We calculated the density and volume per atom of 13 crystals of space group Fm-3m that contain cobalt with PBEsol, using GPAW 26.7.0, and collect the values below. Mean atomic masses are taken from the formulas and do not depend on the calculations.

\begin{tabular}{lrrr}
\hline
crystal & mean atomic mass (u) & density (g/cm³) & volume per atom (Å³) \\
\hline
CoCu3 & 62 & 9.223 & 11.23 \\
AlCo3 & 51 & 7.654 & 11.05 \\
Co7Pt & 76 & 11.268 & 11.19 \\
K2CoAgF6 & 36 & 4.019 & 14.83 \\
Sr2CoWO6 & 51 & 7.029 & 12.14 \\
Zr6Al16Co7 & 48 & 5.422 & 14.70 \\
Li6CoCl8 & 26 & 2.450 & 17.36 \\
Ba2CoMoO6 & 53 & 6.806 & 12.82 \\
FeCo8S8 & 46 & 5.812 & 13.17 \\
CoNi7 & 59 & 9.351 & 10.43 \\
FeCo8Se8 & 68 & 7.369 & 15.36 \\
KNa2CoF6 & 26 & 2.660 & 16.11 \\
MnCo6Pt & 75 & 11.074 & 11.31 \\
\hline
\end{tabular}

- In most pairs of crystals, the one with the higher density has the smaller volume per atom.
- Compare FeCo8Se8 and FeCo8S8: the density is 7.369 g/cm³ for FeCo8Se8 and 5.812 g/cm³ for FeCo8S8, while the volume per atom is 15.36 Å³ and 13.17 Å³. Against the tendency, the volume per atom of FeCo8Se8 is larger.
- Despite the larger volume per atom, the density of FeCo8Se8 exceeds that of FeCo8S8, because the mean atomic mass of FeCo8Se8 is 68 u while that of FeCo8S8 is 46 u.
- Li6CoCl8 reaches the largest volume per atom in the table (17.36 Å³), while CoNi7 has the smallest (10.43 Å³).